Below you will find electron affinity, band gap and ionisation energy of 20 films that contain silicon. The numbers come from PBE calculations run in GPAW. All structures used here come from an earlier relaxation with PBEsol.

| crystal | crystal structure | film | electron affinity (eV) | band gap (eV) | ionisation energy (eV) |
|---|---|---|---|---|---|
| SiGeSn(100) | Imm2 | 4.1 Å, H-capped | 3.049 | 1.86 | 4.90 |
| Si3Ge(001) | P2/m | 20.1 Å, H-capped | 3.595 | 0.65 | 4.24 |
| Cd2Si2AsP3(11-20) | – | 8 Å, As at the surface | 4.502 | 0.50 | 5.00 |
| Si2GeSn(11-20) | R3m | 8.2 Å, H-capped | 3.483 | 1.13 | 4.62 |
| SiO2(010) | Cc | 4.4 Å | 2.169 | 5.86 | 8.03 |
| Si3GeC2(100) | Imm2 | 9.6 Å | 4.640 | 0.56 | 5.20 |
| Si5S2O8(001) | – | 9 Å, S at the surface | 4.127 | 2.93 | 7.06 |
| SiTe2(110) | I-42d | 6.7 Å | 3.797 | 1.04 | 4.84 |
| Y2HfSiO7(010) | Cm | 4.6 Å | 1.579 | 3.16 | 4.74 |
| Si5C(100) | I-4m2 | 5.4 Å, H-capped | 3.708 | 0.36 | 4.07 |
| Si2GeSnC2(010) | Cm | 6.9 Å | 4.437 | 0.26 | 4.70 |
| SiSn(110) | zinc blende | 6.4 Å, H-capped | 3.230 | 1.47 | 4.70 |
| Si2CN4(100) | Aea2 | 8.3 Å | 2.745 | 3.56 | 6.31 |
| Zn5Si5Te2C5S3(11-20) | – | 8 Å, Te at the surface | 3.833 | 0.65 | 4.48 |
| ZnSiS3(010) | Cc | 11.1 Å | 4.105 | 1.74 | 5.85 |
| SiC(10-10) | P6_3mc | 5.3 Å, H-capped | 1.952 | 3.16 | 5.11 |
| TiSiC2(11-20) | P3m1 | 9.7 Å | 3.289 | 0.94 | 4.23 |
| Si2GeN4(010) | P2_1/m | 4.5 Å | 5.167 | 0.73 | 5.90 |
| Si5Ge4C(100) | Imm2 | 3.7 Å | 4.259 | 0.72 | 4.98 |
| HfSiC2(11-20) | R3m | 8.2 Å | 3.044 | 0.74 | 3.78 |

The electron affinity is largest for Si2GeN4(010), at 5.167 eV, and smallest for Y2HfSiO7(010), at 1.579 eV. Sorting by electron affinity mostly sorts by band gap in reverse: crystals with a larger electron affinity generally show a smaller band gap.

Compare Si5S2O8(001) with HfSiC2(11-20): Si5S2O8(001) has the larger electron affinity, 4.127 eV against 3.044 eV, and still its band gap is larger, 2.93 eV against 0.74 eV. Likewise, Si2GeN4(010) has a larger electron affinity than Si5C(100) (5.167 eV against 3.708 eV), but a band gap that is larger (0.73 eV against 0.36 eV).